Crystals that contain platinum: bulk modulus and phonon-limited resistivity at 300 K

Here we have 18 crystals that contain platinum, and the table gives their bulk modulus and phonon-limited resistivity at 300 K as we calculate them with PBEsol in the unnamed code.

| crystal | structure | bulk modulus (GPa) | resistivity from phonons at 300 K (μΩ cm) |
|---|---|---|---|
| Al2PtRu | P4/mmm | 217.87 | 3 |
| PtRhIr2 | I4/mmm | 339.50 | 7 |
| CaPt6B2 | P6/mmm | 187.32 | 8 |
| Zn3Pt | P-6m2 | 128.36 | 9 |
| SrGa2Pt3 | P6/mmm | 143.71 | 10 |
| NbPtRu2 | P4/mmm | 299.50 | 12 |
| Pt2RhIr | P3m1 | 307.84 | 13 |
| NbPtRh2 | P4/mmm | 285.28 | 16 |
| PtSb | NiAs type | 141.28 | 17 |
| Nb2Al3Pt | P6_3/mmc | 178.66 | 17 |
| Ta2Al3Pt | P6_3/mmc | 190.19 | 19 |
| PdPtSiGe | Pmn2_1 | 166.28 | 22 |
| TaPt6Mo | P-6m2 | 294.77 | 28 |
| Sc3Al3Ga2Pt | P-62m | 109.84 | 29 |
| Pt7Sb | Fm-3m | 252.57 | 43 |
| Pt5Mo | P-62m | 296.73 | 44 |
| TiPtSiGe | Pmn2_1 | 151.38 | 51 |
| Ti2Al2Cu2PdPt | P-4m2 | 170.29 | 88 |

If we scan the phonon-limited resistivity at 300 K column, Ti2Al2Cu2PdPt comes out on top and Al2PtRu ends up at the bottom. Knowing the phonon-limited resistivity at 300 K of a crystal here tells us little about its bulk modulus.